Crystals with the fcc structure: lattice parameter a and density

Here we look at 14 crystals with the fcc structure. For each one, the table gives the lattice parameter a and density, calculated with revPBE using VASP 6.6.1.

```json
[
  {"crystal": "Tl", "a (Å)": 5.080, "density (g/cm³)": 10.4},
  {"crystal": "Si", "a (Å)": 3.866, "density (g/cm³)": 3.2},
  {"crystal": "Mg", "a (Å)": 4.554, "density (g/cm³)": 1.7},
  {"crystal": "B", "a (Å)": 2.878, "density (g/cm³)": 3.0},
  {"crystal": "Ag", "a (Å)": 4.189, "density (g/cm³)": 9.8},
  {"crystal": "Au", "a (Å)": 4.181, "density (g/cm³)": 17.9},
  {"crystal": "P", "a (Å)": 3.883, "density (g/cm³)": 3.5},
  {"crystal": "Rb", "a (Å)": 7.365, "density (g/cm³)": 1.4},
  {"crystal": "Ta", "a (Å)": 4.241, "density (g/cm³)": 15.8},
  {"crystal": "Nb", "a (Å)": 4.235, "density (g/cm³)": 8.1},
  {"crystal": "Zn", "a (Å)": 3.978, "density (g/cm³)": 6.9},
  {"crystal": "La", "a (Å)": 5.372, "density (g/cm³)": 6.0},
  {"crystal": "Tc", "a (Å)": 3.881, "density (g/cm³)": 11.0},
  {"crystal": "Hf", "a (Å)": 4.507, "density (g/cm³)": 12.9}
]
```

Of all the crystals in the table, Au has the highest density, 17.9 g/cm³, and Rb has the lowest, 1.4 g/cm³. If you compare the density with the lattice parameter a, no clear pattern shows up in this table.